Ran 14 crystals that contain germanium in GPAW with LDA. The table lists the resulting Fermi velocity and density of states near the Fermi level. Before these runs, all structures were relaxed with PBEsol. The mean atomic mass column comes from the formula, not from the calculations.

```
crystal,mean Fermi velocity (×10⁵ m/s),mean atomic mass (u),DOS within 0.2 eV of the Fermi level (states/eV per atom)
SiGePb2 (C222),10.49,128.8,0.48
GeC (rock salt),6.91,42.3,0.42
GeSn2Pb (Pmm2),6.13,129.3,0.15
NiPtSiGe (P4mm),6.11,88.6,0.27
AlPd2Ge (C222),5.89,78.1,0.45
InPd2Ge (C222),5.77,100.1,0.49
NiIrSiGe (P4mm),4.80,87.9,0.39
TaGeSnC (P3m1),4.37,96.1,0.51
NiRuGe2 (P4/mmm),4.22,76.3,0.51
Ti2SiGe (Pmmm),3.81,49.1,0.58
Ti2SiGe (C2/m),3.58,49.1,0.51
ZrGeSnC (P3m1),3.56,73.6,0.53
CrGe (P6_3/mmc),2.06,62.3,0.56
VCo2Ge (Heusler),1.59,60.4,1.40
```

Density of states near the Fermi level and Fermi velocity tend to move in opposite directions here. There are exceptions. One case that does not fit: SiGePb2 against NiPtSiGe. The density of states near the Fermi level of SiGePb2 is higher (0.48 states/eV per atom against 0.27 states/eV per atom). Its Fermi velocity is higher (10.49 ×10⁵ m/s against 6.11 ×10⁵ m/s). Another exception: AlPd2Ge against NiIrSiGe. The density of states near the Fermi level of AlPd2Ge is higher, 0.45 states/eV per atom against 0.39 states/eV per atom. Its Fermi velocity is still higher, 5.89 ×10⁵ m/s against 4.80 ×10⁵ m/s. The Fermi velocity of SiGePb2 is the highest here, 10.49 ×10⁵ m/s. That of VCo2Ge is the lowest, 1.59 ×10⁵ m/s.